## Computed band gap and electron affinity across films that contain chlorine

We ran PBEsol calculations in VASP 6.6.1 for 11 films that contain chlorine. The table gives the resulting band gap and electron affinity for each of them. The crystal structures were relaxed beforehand with PBE.

```
crystal         crystal structure    film  band gap (eV)  electron affinity (eV)
Na3ICl2(11-20)              P-3m1   8.5 Å          3.362                    2.30
Tl3ICl2(11-20)              P-6m2   9.2 Å          2.521                    2.84
LiCl(11-20)              wurtzite  13.7 Å          5.751                    1.82
LaCl3(0001)                P6_3/m   8.8 Å          3.705                    3.50
RbNaICl(110)                 P4mm  12.9 Å          3.819                    1.93
CuCl(10-10)              wurtzite   6.6 Å          1.149                    4.08
AgCl(001)               rock salt  14.0 Å          0.870                    4.69
TiBrCl(100)                P4/nmm  11.5 Å          0.386                    3.98
KClO3(100)                   Pnma   6.9 Å          5.653                    0.93
CsCl(110)               rock salt  22.5 Å          4.190                    1.29
Pb2ClOF(110)                 Cmme   8.0 Å          2.493                    3.08
```

On the whole, the electron affinity and the band gap run against each other: where the electron affinity is larger, the band gap tends to be smaller. Compare LaCl3(0001) with Tl3ICl2(11-20): the electron affinity is larger for LaCl3(0001) (3.50 eV against 2.84 eV), while the band gap is larger (3.705 eV against 2.521 eV). The largest band gap belongs to LiCl(11-20) and the smallest band gap to TiBrCl(100), with 5.751 eV and 0.386 eV respectively.